Calculations with PET-OMat-S+D3(BJ) in UPET gave the density and volume per atom listed here for 11 crystals of space group C2/m that contain oxygen.

| crystal | density (g/cm³) | volume per atom (Å³) |
|---|---|---|
| Sr2TaInO6 | 6.9 | 13.6 |
| In2O3 | 6.8 | 13.5 |
| Ga2O3 | 5.8 | 10.8 |
| HfTi3O8 | 5.7 | 11.0 |
| Ga4GeO8 | 5.5 | 11.1 |
| NaCrO2 | 4.3 | 10.4 |
| KNbO3 | 3.7 | 16.1 |
| TiO2 | 3.7 | 12.0 |
| Ca2Ti3O8 | 3.6 | 12.3 |
| Al2O3 | 3.6 | 9.5 |
| KCO2 | 2.3 | 15.2 |

The smallest volume per atom in the table belonged to Al2O3 (9.5 Å³), the largest to KNbO3 (16.1 Å³). In this set, the volume per atom did not follow the density in any recognisable pattern. For density in g/cm³, the mean atomic mass in u was divided by the volume per atom in Å³ and the result multiplied by 1.6605. The series Al2O3 9.5 Å³, Ga2O3 10.8 Å³, In2O3 13.5 Å³ differed in one element only, taken down a group, and the volume per atom rose throughout.